What follows is a table of 6 point defects in crystals that contain aluminium with their outward shift of the neighbours, density of states near the Fermi level, maximum shift of a host atom and defect formation energy. None of the values is measured. All were calculated at the PBEsol level using GPAW 26.7.0.

```json
[
  {"crystal": "Al5Ga", "crystal structure": "C2/m", "defect": "Al-on-Ga antisite, cell of 36 atoms", "mean outward shift of neighbours (Å)": -0.01, "DOS within 0.4 eV of the Fermi level (states/eV per atom)": 0.405, "max. shift of a host atom (Å)": 0.024, "defect formation energy (eV)": -0.1},
  {"crystal": "Al6CuPt", "crystal structure": "P4/mmm", "defect": "Cu-on-Al antisite (site 1 of 3), cell of 32 atoms", "mean outward shift of neighbours (Å)": -0.04, "DOS within 0.4 eV of the Fermi level (states/eV per atom)": 0.375, "max. shift of a host atom (Å)": 0.074, "defect formation energy (eV)": 0.1},
  {"crystal": "BaAl9Fe2", "crystal structure": "P6/mmm", "defect": "Fe vacancy, cell of 23 atoms", "mean outward shift of neighbours (Å)": 0.00, "DOS within 0.4 eV of the Fermi level (states/eV per atom)": 0.416, "max. shift of a host atom (Å)": 0.095, "defect formation energy (eV)": 1.5},
  {"crystal": "Y2AlSi2", "crystal structure": "Immm", "defect": "Y vacancy, +1.5% biaxial strain in the (001) plane, cell of 34 atoms", "mean outward shift of neighbours (Å)": -0.01, "DOS within 0.4 eV of the Fermi level (states/eV per atom)": 0.497, "max. shift of a host atom (Å)": 0.130, "defect formation energy (eV)": 4.3},
  {"crystal": "Al2Pt", "crystal structure": "antifluorite", "defect": "Al-on-Pt antisite, cell of 48 atoms", "mean outward shift of neighbours (Å)": 0.10, "DOS within 0.4 eV of the Fermi level (states/eV per atom)": 0.368, "max. shift of a host atom (Å)": 0.096, "defect formation energy (eV)": 0.1},
  {"crystal": "Al5Cu", "crystal structure": "Cmmm", "defect": "Al vacancy (site 3 of 3), cell of 35 atoms", "mean outward shift of neighbours (Å)": -0.05, "DOS within 0.4 eV of the Fermi level (states/eV per atom)": 0.405, "max. shift of a host atom (Å)": 0.209, "defect formation energy (eV)": 0.8}
]
```

- Of all the crystals listed, the Y vacancy in Y2AlSi2 has the highest defect formation energy (4.3 eV) and the Al-on-Ga antisite in Al5Ga the lowest (-0.1 eV).
- There is a tendency here: where the density of states near the Fermi level is higher, the defect formation energy is mostly higher as well.
- The Al-on-Ga antisite in Al5Ga does not fit this tendency: its density of states near the Fermi level is higher than that of the Cu-on-Al antisite in Al6CuPt (0.405 states/eV per atom against 0.375 states/eV per atom), yet its defect formation energy is lower (-0.1 eV against 0.1 eV).

The defects carry no charge, and the energies assume that atoms are exchanged with the pure elements.